## The densities of states near the Fermi level of some crystals that contain titanium

We calculated the densities of states near the Fermi level of 10 crystals that contain titanium with r2SCAN+rVV10. The calculations were run in VASP 6.6.1. The results are in the table. The relaxation of the structures was done beforehand, with PBE. Unlike the other columns, the mean atomic mass is not calculated. It is taken from the formula.

| crystal | structure | mean atomic mass (u) | DOS within 0.2 eV of the Fermi level (states/eV per atom) |
|---|---|---|---|
| Ti5Te4 | I4/m | 83.3 | 0.72 |
| Hf3TiCN3 | P4mm | 79.7 | 0.31 |
| TiNiPt2Si4 | Pm | 76.1 | 0.52 |
| TiVW2N2 | Imm2 | 82.4 | 0.46 |
| ZrTiNbN3 | I4mm | 45.7 | 0.42 |
| Ti2VCN2 | P3m1 | 31.1 | 0.45 |
| TiGe2 | I4/mmm | 64.4 | 0.85 |
| TiWC2 | R-3m | 63.9 | 0.33 |
| Ti4HCl | P2/m | 38.0 | 0.85 |
| TiCdSO2 | P4/mmm | 44.9 | 0.10 |

For mean atomic mass, ZrTiNbN3 and TiCdSO2 are almost equal (45.7 u and 44.9 u). For density of states near the Fermi level, they are clearly apart (0.42 states/eV per atom and 0.10 states/eV per atom). There is no clear trend between mean atomic mass and density of states near the Fermi level in this set of crystals.